Calculated minimum direct gaps for crystals of space group R-3m that contain selenium

Here we look at 16 crystals of space group R-3m that contain selenium. The table shows their minimum direct gaps. We calculated these values with PBEsol, using Quantum ESPRESSO. One column is different from the others. The mean atomic mass comes from the formula, not from the calculations.

```
crystal     minimum direct gap (eV)  mean atomic mass (u)
Pb5Te2Se3                     0.365                   153
Pb5Se4S                       0.168                   138
Pb5Se2S3                      0.174                   129
Pb4SeS3                       0.184                   125
CdPbSe2                       0.668                   119
ScAuSe2                       1.123                   100
Sr2TeSe                       2.272                    95
Sr4Se3S                       2.614                    77
MgSnSe2                       0.370                    75
Sr2SeS                        2.624                    72
Cs2CdSe2O6                    3.886                    57
NaScSe2                       1.890                    56
Cs2ZnSeSO6                    3.702                    49
Rb2CdSe2O6                    3.966                    49
MgBeSe2                       1.428                    48
Ca2SeS                        2.767                    48
```

There is a tendency in the table. Crystals with a higher mean atomic mass generally show a smaller minimum direct gap. It holds for most crystals, but not necessarily for all. Be careful with this trend. For Cs2CdSe2O6, the mean atomic mass is 57 u and the minimum direct gap is 3.886 eV. For MgBeSe2, the mean atomic mass is 48 u and the minimum direct gap is 1.428 eV. Here the higher mean atomic mass comes with a minimum direct gap that is larger. Let us compare averages. The 3 crystals that contain oxygen have a mean minimum direct gap of 3.851 eV. The rest have a mean minimum direct gap of 1.281 eV. Let us start with the minimum direct gap. Rb2CdSe2O6 has the largest minimum direct gap in the table, at 3.966 eV. Pb5Se4S has the smallest, at 0.168 eV. Cs2CdSe2O6 and NaScSe2 make an instructive pair. The mean atomic mass is 57 u for Cs2CdSe2O6 and 56 u for NaScSe2. The minimum direct gap, however, is 3.886 eV for Cs2CdSe2O6 and 1.890 eV for NaScSe2.